Here we collect 13 point defects in crystals that contain nitrogen and their maximum gap near the Fermi level and substitution energy. Every value was calculated with PBEsol, using VASP 6.6.1.

\begin{tabular}{lrrrr}
\hline
crystal & crystal structure & defect & max. gap near the Fermi level (eV) & substitution energy (eV) \\
\hline
Al2GaN3 & P3m1 & Sc-doped, cell of 48 atoms & 3.07 & 0.144 \\
Sc2AlN3 & Immm & Ti-doped, cell of 30 atoms & 0.27 & 0.244 \\
Sc3GaInN5 & Cm & Y-doped, cell of 30 atoms & 1.00 & 0.720 \\
GaN & wurtzite & V-doped, cell of 48 atoms & 2.07 & 0.735 \\
Sc5InN6 & C2/m & S-doped, cell of 24 atoms & 0.56 & 1.245 \\
ZnH4SeN2 & P2\_1 & Cu-doped, cell of 32 atoms & 2.00 & 1.675 \\
AlN & wurtzite & Ga-doped, +2.4\% biaxial strain in the (0001) plane, cell of 72 atoms & 3.56 & 1.782 \\
Hf3Si3N8 & C2 & Ga-doped, cell of 28 atoms & 1.83 & 2.081 \\
Li3N & P6/mmm & Cd-doped, cell of 32 atoms & 0.69 & 2.197 \\
NaCNO & R3m & P-doped, cell of 32 atoms & 3.26 & 2.276 \\
Si3Ge3N8 & Pm & B-doped, cell of 28 atoms & 3.28 & 3.072 \\
Ca4GeN4 & P2\_1/c & Pb-doped, cell of 36 atoms & 1.25 & 3.343 \\
Ga3AlN4 & P3m1 & Se-doped, cell of 32 atoms & 1.31 & 4.123 \\
\hline
\end{tabular}

- Se-doped Ga3AlN4 comes out with the highest substitution energy, at 4.123 eV, while Sc-doped Al2GaN3 has the lowest substitution energy, at 0.144 eV.
- In this table the substitution energy and the maximum gap near the Fermi level do not seem to be related in any clear way.
- The 3 crystals that contain scandium have a mean substitution energy of 0.736 eV, the others one of 2.143 eV.

These are neutral defects, with energies given for exchange of atoms with the pure elements.